Defect formation energy and gap between filled and empty levels computed for point defects in crystals that contain selenium

Calculations with PBEsol in GPAW 26.7.0 were carried out for 17 point defects in crystals that contain selenium, and the resulting defect formation energy and gap between filled and empty levels are tabulated below.

```
crystal,crystal structure,defect,defect formation energy (eV),gap between filled and empty levels (eV)
Zn3Hg2SeS4,R3m,"Zn-on-Hg antisite (next to 4 S), cell of 30 atoms",-1.305,0.571
Ge4Te2SeS,Pm,"Se-on-Te antisite (site 1 of 2), −1.5% biaxial strain in the (010) plane, cell of 32 atoms",-0.439,0.161
Sn2SeS3,Imm2,"S-on-Se antisite, cell of 24 atoms",-0.170,0.645
CsRbTeSe4,Cm,"Te-on-Se antisite (site 2 of 2), cell of 28 atoms",0.217,0.728
Bi2Sb2Te5Se,–,"Te vacancy (next to 2 Bi and 1 Sb), sheet, cell of 19 atoms",1.175,0.340
Ga5CuSe8,P-42m,"Cu-on-Ga antisite (site 2 of 2), cell of 28 atoms",1.321,0.000
GaSe,–,"Ga vacancy, sheet, cell of 31 atoms",1.372,0.000
InTlSe2,I4/mcm,"Se vacancy, cell of 31 atoms",1.962,0.438
ZrSe2,Pca2_1,"Se vacancy (3-fold site), cell of 23 atoms",2.978,0.000
GaInSe2,–,"Se vacancy (next to 3 Ga), sheet, cell of 35 atoms",3.144,0.536
Zn3Cd3SeS5,P3m1,"S vacancy (site 3 of 5), cell of 35 atoms",3.232,1.176
PtSe2,–,"Pt-on-Se antisite, sheet, cell of 36 atoms",3.293,1.379
Cd2SeS,P3m1,"Cd vacancy (next to 1 S and 3 Se), cell of 31 atoms",3.341,0.000
La2SeO2,P-3m1,"Se vacancy, cell of 29 atoms",4.574,0.035
SrLa2Se2S2,Cc,"Sr vacancy, cell of 27 atoms",5.546,1.031
Hf2Sn2SeS7,Cm,"Hf vacancy, cell of 23 atoms",5.897,0.185
W3SeS5,–,"W vacancy (next to 5 S and 1 Se), sheet, cell of 26 atoms",6.767,0.054
```

For these crystals, the gap between filled and empty levels shows no clear dependence on the defect formation energy. A defect formation energy of 6.767 eV is calculated for the W vacancy in W3SeS5, the highest value in the table. The lowest, −1.305 eV, belongs to the Zn-on-Hg antisite in Zn3Hg2SeS4. Despite almost equal values of defect formation energy, 3.293 eV for the Pt-on-Se antisite in PtSe2 and 3.341 eV for the Cd vacancy in Cd2SeS, the gap between filled and empty levels is 1.379 eV for the one and 0.000 eV for the other. A mean defect formation energy of 0.318 eV is found for the 3 crystals that contain tellurium, compared with 2.997 eV for the rest. The energies listed are for neutral defects. Atoms are taken as exchanged with the pure elements.